Calculated with r2SCAN in VASP, the maximum atomic spin moments of 10 crystals that contain silver are collected in the table below. Prior to the calculations, each structure was relaxed with PBE+U. The mean atomic mass is not a calculated result. It follows directly from the formula.

```
crystal              mean atomic mass (u)  max. spin moment of an atom (μB)
Cr2AgO4 (spinel)                    39.41                              2.77
CrTlAg2F6 (P4/mnc)                  58.61                              2.87
Li3Cr2AgO6 (C2/m)                   27.39                              2.20
Mn6Cu2AgO12 (P-3)                   36.03                              3.62
V3AgO6 (P2)                         35.67                              1.66
MgVAg5O6 (P-31c)                    54.66                              0.00
MnTl3Ag2F9 (Pmc2_1)                 70.32                              2.93
V3NiAg2O8 (R-3m)                    39.66                              1.62
MnAg2O2F (P-3m1)                    53.61                              3.87
VCd3AgO6 (R-3c)                     53.82                              0.00
```

With a mean atomic mass of 36.03 u for Mn6Cu2AgO12 and 35.67 u for V3AgO6, the two are close in mean atomic mass. Their maximum atomic spin moments, 3.62 μB and 1.66 μB, are not. Mean atomic mass and maximum atomic spin moment do not appear to be related in any clear way here. Of the crystals in the table, 4 contain vanadium. Their mean maximum atomic spin moment is 0.82 μB, compared with 3.04 μB for the remainder.